The following table holds 10 films with (111) faces together with their mean nearest-neighbour distance, work function and surface energy, all calculated by me with LDA in Quantum ESPRESSO.

```
crystal     crystal structure    film  mean nearest-neighbour distance (Å)  work function (eV)  surface energy (J/m²)
In(111)                   fcc  10.7 Å                               3.1852                4.03                   0.44
YSn3(111)          Cu3Au type   8.0 Å                               3.1588                4.15                   0.56
Al(111)                   fcc   7.0 Å                               2.8018                4.05                   0.94
Ag3Hg(111)         Cu3Au type   9.4 Å                               2.8565                4.98                   0.99
Au(111)                   fcc   7.0 Å                               2.8594                5.65                   1.19
Al2Ru(111)       antifluorite  13.3 Å                               2.4487                4.71                   1.52
ZnPt3(111)         Cu3Au type   4.5 Å                               2.6719                5.61                   2.00
Ni(111)                   fcc   5.9 Å                               2.3993                5.49                   2.54
FeNi3(111)         Cu3Au type   6.0 Å                               2.4091                5.45                   2.61
Nb(111)                   bcc   6.6 Å                               2.6376                3.88                   2.75
```

In most cases, the crystal with the higher surface energy has the smaller mean nearest-neighbour distance. I note an exception in Au(111) and Al(111): Au(111) has the higher surface energy (1.19 J/m², against 0.94 J/m² for Al(111)), while its mean nearest-neighbour distance of 2.8594 Å is larger than the 2.8018 Å of Al(111). The surface energy ranges from 0.44 J/m² for In(111) up to 2.75 J/m² for Nb(111).